## Transverse speed of sound, Young's modulus and volume per atom of crystals that contain phosphorus

We calculated transverse speed of sound, Young's modulus and volume per atom for 9 crystals that contain phosphorus with MACE-MPA-0, using MACE, and put the results in the table below.

| crystal | structure | transverse speed of sound (km/s) | Young's modulus (GPa) | volume per atom (Å³) |
|---|---|---|---|---|
| Cs4VInP4 | I222 | 1.320 | 18.4 | 35.15 |
| In5As4P | Cm | 2.073 | 59.0 | 29.02 |
| AlGaSbP | P222_1 | 2.828 | 85.5 | 24.88 |
| Ga4SbAsP2 | R3m | 2.639 | 85.4 | 23.60 |
| Ga3As2P | I-4m2 | 2.841 | 97.7 | 22.68 |
| EuZn2AsP | P3m1 | 2.294 | 82.9 | 20.94 |
| AlGa3PN3 | P3m1 | 3.658 | 163.8 | 13.28 |
| GaFe2P | P2_1 | 3.124 | 190.5 | 11.56 |
| B6As2PN3 | P31m | 4.639 | 230.4 | 9.67 |

Young's modulus and volume per atom mostly pull in opposite directions in this table. AlGaSbP and EuZn2AsP don't follow the trend. The Young's modulus of AlGaSbP is 85.5 GPa, that of EuZn2AsP 82.9 GPa, yet AlGaSbP has the larger volume per atom: 24.88 Å³ against 20.94 Å³. Cs4VInP4 has the largest volume per atom here, 35.15 Å³. At the other end is B6As2PN3, with 9.67 Å³.